For 15 single layers, the ionisation energy and mean nearest-neighbour distance below were calculated with WC in Quantum ESPRESSO.

```
crystal,ionisation energy (eV),mean nearest-neighbour distance (Å)
GeO,5.548,2.0752
WS2,5.719,2.4049
MoS2,5.951,2.3973
ZrSeS,5.634,2.5919
GeSe,4.327,2.5074
Bi2Te3,5.426,3.0810
MoTe2,4.938,2.7146
Mo3Te4Se2,5.017,2.6074
Mo3Te2Se4,5.136,2.5633
GaTe,5.356,2.5471
BN,5.874,1.4458
MoSe2,5.387,2.5185
Al2SeS,6.072,2.3824
MoSeS,5.603,2.4340
GaSe,5.880,2.4462
```

The mean nearest-neighbour distance tends to be smaller where the ionisation energy is higher. Compare Bi2Te3 and GeSe: the ionisation energy is 5.426 eV against 4.327 eV, the mean nearest-neighbour distance 3.0810 Å against 2.5074 Å, so Bi2Te3 combines a higher ionisation energy with a mean nearest-neighbour distance that is larger. The mean nearest-neighbour distance of BN is 1.4458 Å, that of GaSe 2.4462 Å, although their ionisation energy is nearly the same (5.874 eV against 5.880 eV).